This table lists the distance to the site's neighbours and change in volume per atom of 10 point defects in crystals that contain silicon, which I calculated with LDA in CP2K.

```
crystal    crystal structure                                         defect  mean distance to neighbours (Å)  change in volume (%)
SiTe2              CdI2 type                     Cd-doped, cell of 27 atoms                           2.8589                  1.07
Si2Ge                     Cm                                       12.5% Mg                           2.6143                  4.84
SiSn                    P3m1                                         25% Al                           2.5795                  2.08
Si3Ge3Sn2               P3m1                                       8.33% As                           2.5187                  0.82
CdSiAs2                I-42d                                         10% Ga                           2.5015                 -0.09
Si3Ge7                   R3m                     Ga-doped, cell of 30 atoms                           2.4030                  0.40
Si7Ge3                  Imm2                                       14.3% Ga                           2.3944                  1.62
Si7Ge5                    Cm                                       7.14% Ga                           2.3883                  0.53
CoNi3Si8                Pmmm                     Fe-doped, cell of 24 atoms                           2.2736                 -0.55
Si2Ge2SnC               P3m1  25% B, −2% biaxial strain in the (0001) plane                           1.5477                 -1.47
```

The distance to the site's neighbours ranges from 1.5477 Å for Si2Ge2SnC with 25% B up to 2.8589 Å for Cd-doped SiTe2. Most crystals with a larger change in volume per atom also come out with a larger distance to the site's neighbours. Against this tendency, the distance to the site's neighbours of SiSn with 25% Al (2.5795 Å) is smaller than that of Cd-doped SiTe2 (2.8589 Å), although SiSn with 25% Al has a larger change in volume per atom (2.08 % against 1.07 %).